Table of band gap, lattice parameter a, Fermi velocity and density of states near the Fermi level for crystals with the half-Heusler structure that contain antimony

GPAW was used with LDA to calculate the band gap, lattice parameter a, Fermi velocity and density of states near the Fermi level of the 9 crystals with the half-Heusler structure that contain antimony tabulated below.

```
crystal  band gap (eV)   a (Å)  mean Fermi velocity (×10⁵ m/s)  DOS within 0.2 eV of the Fermi level (states/eV per atom)
TiFeSb             0.0  5.7972                             1.9                                                       1.52
ZrRuSb             0.0  6.2163                             2.8                                                       1.35
MnCoSb             0.0  5.6566                             3.9                                                       0.50
MnNiSb             0.0  5.7443                             7.0                                                       0.29
MgNiSb             0.0  5.9360                             7.1                                                       0.45
MnPtSb             0.0  6.0804                             8.1                                                       0.25
MgPtSb             0.0  6.2166                             8.2                                                       0.40
MnPdSb             0.0  6.0509                             8.6                                                       0.23
ZnNiSb             0.0  5.7806                             8.9                                                       0.35
```

The largest lattice parameter a in the table belongs to MgPtSb (6.2166 Å), and the smallest to MnCoSb (5.6566 Å). The lattice parameter a of a crystal here gives little indication of its Fermi velocity. The entries MnNiSb 5.7443 Å, MnPdSb 6.0509 Å, MnPtSb 6.0804 Å differ in a single element, taken from successive rows of one group. Going down the group, the lattice parameter a increases each time. TiFeSb (5.7972 Å) and ZnNiSb (5.7806 Å) are almost matched in lattice parameter a, yet their Fermi velocity differs noticeably, at 1.9 ×10⁵ m/s and 8.9 ×10⁵ m/s respectively.